**Sheets that contain bromine compared by interlayer binding energy and layer spacing**

The table lists interlayer binding energy and layer spacing for 6 sheets that contain bromine, calculated at the rev-vdW-DF2 level with VASP.

| crystal | form | binding energy of the two layers (J/m²) | layer spacing (Å) |
|---|---|---|---|
| PbBr2 | parallel, Br over Br | 0.0956 | 7.22 |
| Ag2IBr | parallel, I over a hollow | 0.2256 | 7.01 |
| CdBr2 | parallel, Br over Br | 0.1218 | 6.99 |
| GeIBr | turned 180°, I over Ge | 0.2081 | 6.63 |
| FeBr2 | parallel, Br over a deeper Br | 0.2352 | 6.25 |
| CoBr2 | parallel, Br over Co | 0.2330 | 6.11 |

The layer spacing ranges from 6.11 Å for CoBr2 to 7.22 Å for PbBr2. A larger layer spacing tends to go with a lower interlayer binding energy. An exception is Ag2IBr: its layer spacing is larger than that of CdBr2 (7.01 Å against 6.99 Å), yet its interlayer binding energy is higher (0.2256 J/m² against 0.1218 J/m²). Ag2IBr and CdBr2 match closely in layer spacing, at 7.01 Å and 6.99 Å, yet their interlayer binding energies are 0.2256 J/m² and 0.1218 J/m².